### Ionisation energy and band gap in films that contain oxygen

The table lists the calculated ionisation energy and band gap of 11 films that contain oxygen, obtained with HSEsol in the unnamed code. Structural relaxation preceded the calculations and was done with r2SCAN.

| crystal | crystal structure | film | ionisation energy (eV) | band gap (eV) |
|---|---|---|---|---|
| NaIO4(001) | I4_1/a | 11.4 Å | 9.59 | 4.0 |
| Mg3Zn2CdO6(10-10) | P31m | 10.0 Å | 6.91 | 3.3 |
| MgZnO2(010) | C2/m | 4.5 Å | 5.26 | 1.6 |
| MgTiO3(0001) | R-3 | 4.6 Å | 5.99 | 5.0 |
| TiZnO3(0001) | R-3 | 9.2 Å | 7.46 | 4.9 |
| CdO(001) | P4_2/mnm | 7.2 Å | 6.60 | 1.8 |
| MgZn4O5(100) | C2/m | 13.0 Å | 5.58 | 1.1 |
| TaVO5(010) | P2_1/m | 9.3 Å | 7.45 | 2.7 |
| LiNbO3(001) | C2/c | 9.8 Å | 7.26 | 4.1 |
| ThSiO4(110) | I4_1/amd | 12.6 Å | 8.13 | 5.8 |
| Cs2O(11-20) | R-3m | 8.2 Å | 2.62 | 1.7 |

Cs2O(11-20) has the lowest ionisation energy (2.62 eV), and NaIO4(001) the highest (9.59 eV). Crystals with a larger band gap generally have a higher ionisation energy.

Although the band gap of MgTiO3(0001) is larger than that of TaVO5(010) (5.0 eV against 2.7 eV), its ionisation energy is lower (5.99 eV against 7.45 eV). The comparison of TiZnO3(0001) with NaIO4(001) also runs counter to the tendency. The band gap of TiZnO3(0001) is larger (4.9 eV against 4.0 eV), while its ionisation energy (7.46 eV) is lower than that of NaIO4(001) (9.59 eV).